**Crystals that contain lithium: mean nearest-neighbour distance and minimum optical phonon frequency**

For 11 crystals that contain lithium, the table gives mean nearest-neighbour distance and minimum optical phonon frequency as calculated with MACE-MPA-0 in MACE 0.3.16.

| crystal | mean nearest-neighbour distance (Å) | min. optical phonon at Γ (cm⁻¹) |
|---|---|---|
| Li2SeO4 (Cmcm) | 1.78 | 84.5 |
| LiHf2InO6 (Pmm2) | 2.01 | −131.3 |
| Li3FeN2 (Ibam) | 2.02 | 136.9 |
| LiYTeO (P3m1) | 2.19 | 74.1 |
| Li2GeSe3 (Cm) | 2.38 | 35.3 |
| Li2ZnSi3 (P3m1) | 2.51 | 124.2 |
| LiZn2Ir (Heusler) | 2.62 | 144.9 |
| Li2GaAu (F-43m) | 2.70 | 118.9 |
| LiAgGe (P6_3/mmc) | 2.71 | 35.1 |
| LiTlSnAs2 (P-4m2) | 2.84 | 41.5 |
| LiAg2Sb (Heusler) | 2.92 | 75.5 |

Of the crystals in the table, LiAg2Sb has the largest mean nearest-neighbour distance, 2.92 Å, and Li2SeO4 the smallest mean nearest-neighbour distance, 1.78 Å. Here, knowing the minimum optical phonon frequency of a crystal says little about its mean nearest-neighbour distance.

Imaginary phonon frequencies are written in the table as negative numbers. If any are present, the structure is not stable in the form shown.